For 6 elemental crystals, the Young's modulus, Fermi velocity and Debye temperature were calculated with PW91 using SIESTA, and the results are collected in the following table.

| crystal | structure | Young's modulus (GPa) | mean Fermi velocity (×10⁵ m/s) | elastic Debye temperature (K) |
|---|---|---|---|---|
| Nb | bcc | 63.7 | 5.502 | 208 |
| Ti | fcc | 93.3 | 3.411 | 355 |
| Zr | P6/mmm | 117.5 | 3.177 | 306 |
| Ni | fcc | 258.9 | 2.845 | 499 |
| Co | fcc | 262.6 | 3.787 | 499 |
| Ir | fcc | 510.4 | 7.623 | 415 |

Crystals with a higher Debye temperature tend to have a higher Young's modulus as well, although the relation is not strict. Not every pair follows this rule. With 499 K against 415 K, Ni has a higher Debye temperature than Ir, but its Young's modulus is lower: 258.9 GPa compared with 510.4 GPa.